The table below lists mean nearest-neighbour distance and effective electron mass for 12 crystals of four elements, all calculated with PBEsol in the unnamed plane-wave code.

| crystal | mean nearest-neighbour distance (Å) | electron mass (mₑ) |
|---|---|---|
| Li2BiSbO6 (R3) | 2.032 | 0.45 |
| Si6GeSnO16 (C2) | 1.641 | 0.86 |
| Ca2TaAlO6 (Fm-3m) | 2.048 | 0.73 |
| AgHgAsO3 (Cc) | 1.926 | 2.38 |
| KHf2BiO6 (I-42m) | 2.177 | 0.46 |
| Mg2Sb3AsO12 (Cmm2) | 1.942 | 0.27 |
| Zr2CoAuSn2 (R3m) | 2.606 | 1.16 |
| Sc2AlGaO6 (Cm) | 1.921 | 0.57 |
| Li2PNO2 (Cmc2_1) | 1.701 | 0.59 |
| Mg2ScTaO6 (P4/mmm) | 2.067 | 0.30 |
| Zn2Cd4TeS5 (C2) | 2.433 | 0.11 |
| B3PC6N2 (P1) | 1.586 | 0.41 |

For the mean nearest-neighbour distance, the extremes are Zr2CoAuSn2 (2.606 Å) and B3PC6N2 (1.586 Å). There is no obvious pattern linking the mean nearest-neighbour distance to the effective electron mass in these results. AgHgAsO3 and Sc2AlGaO6 have nearly the same mean nearest-neighbour distance (1.926 Å and 1.921 Å), but clearly different effective electron masses: 2.38 mₑ against 0.57 mₑ.